## Calculated elastic constant C44 and elastic constant C13 for crystals of space group P-3m1 that contain carbon

This table holds the elastic constant C44 and elastic constant C13 of 8 crystals of space group P-3m1 that contain carbon. The numbers come from HSE06 calculations run in the unnamed code.

\begin{tabular}{lrr}
\hline
crystal & C44 (GPa) & C13 (GPa) \\
\hline
TiAlWC & 158.77 & 122 \\
ZrTiC2 & 183.94 & 132 \\
Zr2VC3 & 201.11 & 139 \\
Ti2VC3 & 228.00 & 151 \\
ZrNbC2 & 229.13 & 155 \\
ZrTaC2 & 237.78 & 160 \\
Nb2VC3 & 248.22 & 209 \\
Ta2VC3 & 263.73 & 211 \\
\hline
\end{tabular}

Rank the crystals by elastic constant C13 and then by elastic constant C44. Both rankings are the same, without exception. Take the 3 crystals that contain titanium. On average, their elastic constant C13 is 135 GPa. The other crystals average 175 GPa. The elastic constant C13 is highest for Ta2VC3 (211 GPa) and lowest for TiAlWC (122 GPa).